Table of elastic constant C12, minimum optical phonon frequency and elastic constant C11 for crystals that contain oxygen

We calculated the elastic constant C12, minimum optical phonon frequency and elastic constant C11 of 14 crystals that contain oxygen with MACE-MPA-0+D3(BJ), using MACE, and list them in the following table.

```
crystal      structure  C12 (GPa)  min. optical phonon at Γ (cm⁻¹)  C11 (GPa)
LiCoO2            R-3m     139.34                              200      332.4
LaScAl2O6        P-3m1     119.79                              107      194.4
Al2GaInO6        P-3m1     167.40                               96      299.5
SnSb2O6             R3      61.02                               89       61.4
BaCaTi2O6         P4mm      84.44                               66      318.3
MgSn7O8           I4mm      81.63                               28       97.6
BaSr2Hf3O9      P4/mmm      84.25                               20      337.7
CaSO4            F-43m      43.02                              -66       47.8
SrTi2PbO6        Fm-3m     116.12                             -122      314.0
Na2TaNbO6       P4/mmm      76.96                             -135      410.3
HfAl2SnO6       P4/mmm     146.28                             -173      327.8
Sr2ZrPbO6       P4/mmm     112.53                             -183      229.0
Pb4BiSb3O14       R-3m      90.77                             -219      203.3
Sc2CdSnO6        P-6m2     190.58                             -223      216.3
```

The minimum optical phonon frequency is highest for LiCoO2, at 200 cm⁻¹, and lowest for Sc2CdSnO6, at -223 cm⁻¹. Knowing the elastic constant C12 of a crystal here says little about its minimum optical phonon frequency. The 3 crystals that contain lead have a mean minimum optical phonon frequency of -175 cm⁻¹, the others one of 1 cm⁻¹. Negative entries in the phonon table denote imaginary frequencies. Such modes indicate that the structure is not stable in this form. The calculations say nothing about whether every one of these crystals can be made. Some are purely hypothetical.